## Calculated Poisson's ratio, band gap and volume per atom for crystals of three elements

The table below lists the Poisson's ratio, band gap and volume per atom of 14 crystals of three elements, calculated with vdW-DF-cx in SIESTA.

| crystal | structure | Poisson's ratio | band gap (eV) | volume per atom (Å³) |
|---|---|---|---|---|
| LaYCl6 | P-6 | 0.29 | 3.902 | 24.586 |
| AlGa2As3 | I-4m2 | 0.25 | 0.716 | 23.627 |
| Mg3Te2Se | Immm | 0.22 | 0.648 | 24.729 |
| Li4H3I | Pm-3m | 0.18 | 3.459 | 16.469 |
| LaAuO3 | cubic perovskite | 0.39 | 0.000 | 14.147 |
| LiCdBi | half-Heusler | 0.34 | 0.000 | 26.378 |
| Li2InPt | F-43m | 0.36 | 0.000 | 16.125 |
| TiSnF8 | Cmmm | 0.19 | 3.774 | 13.056 |
| GeSnO2 | P4mm | 0.28 | 0.600 | 15.994 |
| Li2AgAu | Heusler | 0.32 | 0.000 | 15.034 |
| NaLi2As | Heusler | 0.21 | 1.203 | 17.002 |
| K5ICl4 | R-3m | 0.27 | 3.825 | 33.665 |
| LuTlCu2 | Heusler | 0.32 | 0.000 | 17.274 |
| Pb2SeS | R-3m | 0.26 | 0.441 | 27.928 |

- There is a broad tendency for the Poisson's ratio to move opposite to the band gap, so that a larger band gap mostly comes with a lower Poisson's ratio.
- Not every pair follows it, however. For LaYCl6 the band gap is 3.902 eV and for Mg3Te2Se it is 0.648 eV, so LaYCl6 has the larger band gap, but its Poisson's ratio of 0.29 is higher than the 0.22 found for Mg3Te2Se.
- A similar exception holds for K5ICl4 compared with NaLi2As: with 3.825 eV against 1.203 eV, K5ICl4 has the larger band gap, but its Poisson's ratio is higher, at 0.27 as opposed to 0.21 for NaLi2As.